Survey of transverse speed of sound, density, lattice parameter a and longitudinal speed of sound in crystals of space group P-4m2

Calculations with WC in SIESTA gave the transverse speed of sound, density, lattice parameter a and longitudinal speed of sound of the 12 crystals of space group P-4m2 shown below.

\begin{tabular}{lrrrr}
\hline
crystal & transverse speed of sound (km/s) & density (g/cm³) & a (Å) & longitudinal speed of sound (km/s) \\
\hline
MgHgS2 & 1.760 & 4.91 & 4.154 & 3.968 \\
MgCdO2 & 2.299 & 4.95 & 3.407 & 5.367 \\
Ga3CuP2Se2 & 2.777 & 4.79 & 3.906 & 5.108 \\
HgCdSe2 & 1.321 & 6.68 & 4.366 & 3.207 \\
MgZnCd2O4 & 1.976 & 5.61 & 3.388 & 5.099 \\
Ga3CuP2Te2 & 2.444 & 5.14 & 4.045 & 4.592 \\
TlCuTe2 & 1.490 & 6.87 & 4.491 & 3.058 \\
TlCuS2 & 1.813 & 6.18 & 4.008 & 3.832 \\
In4Sb3P & 2.015 & 5.46 & 4.513 & 3.749 \\
CuInS2 & 2.334 & 4.77 & 3.932 & 4.779 \\
GaAlP2 & 3.893 & 3.19 & 3.881 & 6.798 \\
GaInP2 & 2.964 & 4.43 & 4.018 & 5.285 \\
\hline
\end{tabular}

Of all entries, GaAlP2 has the highest transverse speed of sound, at 3.893 km/s. HgCdSe2 has the lowest, at 1.321 km/s. Where the density is higher, the transverse speed of sound is mostly lower. In4Sb3P and MgHgS2 depart from this. In4Sb3P has the higher density (5.46 g/cm³ against 4.91 g/cm³), yet its transverse speed of sound is higher (2.015 km/s against 1.760 km/s). The 4 crystals that contain gallium have a mean transverse speed of sound of 3.019 km/s, against 1.876 km/s for the others.